Ionisation energy, electron affinity and minimum direct gap for a set of films that contain oxygen

Listed: ionisation energy, electron affinity and minimum direct gap of 17 films that contain oxygen, computed with PBE+D3(BJ) in VASP. The geometries used here come from an earlier relaxation with PBEsol.

```
crystal         crystal structure    film  ionisation energy (eV)  electron affinity (eV)  minimum direct gap (eV)
CO2(0001)                  P3_121   7.7 Å                   9.211                     3.8                     5.60
SiO2(0001)                 P3_221   9.1 Å                   8.352                     4.6                     3.81
MgSnO3(0001)                  R-3  14.1 Å                   6.119                     3.2                     3.07
Al2SiGeO7(010)                 Cm   7.9 Å                   7.378                     4.5                     2.98
LaAgO2(11-20)                R-3m   3.8 Å                   4.624                     1.8                     2.96
SiGeN2O(100)                 P2_1   4.8 Å                   6.891                     4.2                     2.78
KAgSiO3(001)                 C2/c  10.0 Å                   3.902                     1.7                     2.35
ZnO(001)                rock salt   6.4 Å                   5.033                     4.3                     2.28
SiGeO4(010)                  Cmmm  15.3 Å                   7.641                     5.5                     2.22
CaMgO2(10-10)                R-3m   5.5 Å                   4.449                     2.3                     2.22
GeO2(100)                  rutile  11.1 Å                   8.347                     6.2                     2.13
MgZnO2(11-20)                P3m1   9.8 Å                   5.676                     3.6                     2.12
Bi2O3(0001)                  R-3c   4.6 Å                   4.559                     2.6                     1.94
Mg2ZnO3(10-10)              P-3m1   5.2 Å                   5.522                     4.2                     1.30
Cd2SnO4(010)                 Pbam  10.0 Å                   5.883                     5.2                     0.73
Cu2O(111)                   Pn-3m   9.8 Å                   4.809                     4.3                     0.55
SnO2(001)                  rutile   8.0 Å                   6.347                     5.8                     0.55
```

A larger electron affinity mostly goes with a higher ionisation energy here. Compare Cd2SnO4(010) (electron affinity 5.2 eV, ionisation energy 5.883 eV) with CO2(0001) (electron affinity 3.8 eV, ionisation energy 9.211 eV). Cd2SnO4(010) has the larger electron affinity, yet the lower ionisation energy. Another exception is given by Cu2O(111) and MgSnO3(0001). The electron affinity of Cu2O(111) is larger, at 4.3 eV against 3.2 eV, but its ionisation energy of 4.809 eV is lower than that of MgSnO3(0001), which is 6.119 eV. At 9.211 eV, the ionisation energy of CO2(0001) is the highest in the table. The lowest is that of KAgSiO3(001), at 3.902 eV. The mean ionisation energy is 7.564 eV for the 4 crystals that contain germanium and 5.730 eV for all others.